The table lists 8 films with (010) faces with their surface energy, density of states near the Fermi level and mean nearest-neighbour distance. All values were calculated with PBE in VASP 6.6.1.

\begin{tabular}{lrrrrr}
\hline
crystal & crystal structure & film & surface energy (J/m²) & DOS within 0.2 eV of the Fermi level (states/eV per atom) & mean nearest-neighbour distance (Å) \\
\hline
LaNiC2(010) & Amm2 & 4.6 Å & 1.53 & 0.7 & 1.80 \\
AlNiCu(010) & Imm2 & 8.3 Å & 1.81 & 0.5 & 2.46 \\
Al2Mo(010) & Cmmm & 6.1 Å & 1.83 & 0.9 & 2.67 \\
PtIrSi2(010) & P2\_1/m & 8.9 Å & 1.88 & 0.4 & 2.38 \\
ZrHfN(010) & Cmmm & 3.8 Å & 2.03 & 0.9 & 2.20 \\
FeCo(010) & Amm2 & 6.0 Å & 2.29 & 0.9 & 2.41 \\
TiNiSi(010) & Pnma & 7.3 Å & 2.53 & 1.1 & 2.37 \\
NiIrSi2(010) & Pmc2\_1 & 12.0 Å & 2.58 & 0.4 & 2.33 \\
\hline
\end{tabular}

Across these crystals, the density of states near the Fermi level says little about the surface energy.